In this exercise we examine 8 sheets that contain molybdenum. The table reports their effective hole mass and minimum direct gap, each calculated with GLLB-SC as implemented in GPAW 26.7.0. The crystal structures used here had previously been relaxed with PBE+D3(BJ).

```
crystal	form	hole mass (mₑ)	minimum direct gap (eV)
MoSe2	single layer	0.66	2.137
MoS2	single layer	0.56	2.423
W2MoTeS5	single layer	0.53	2.368
MoTeSe	3 layers	0.78	1.508
WMoSe4	4 layers	0.87	1.601
Mo2Se3S	single layer	0.63	2.186
Mo2TeSeS2	2 layers	1.50	0.757
W2MoSe3S3	single layer	0.49	2.336
```

The effective hole mass is largest for Mo2TeSeS2, which reaches 1.50 mₑ, and smallest for W2MoSe3S3, which has 0.49 mₑ. A general tendency may be observed here: the larger the effective hole mass, the smaller, as a rule, the minimum direct gap. The tendency does not hold in every case. Compare MoS2 and W2MoSe3S3: the former has the larger effective hole mass (0.56 mₑ against 0.49 mₑ), but its minimum direct gap is larger (2.423 eV against 2.336 eV). The 3 crystals that contain tellurium have a mean effective hole mass of 0.94 mₑ, the others one of 0.64 mₑ.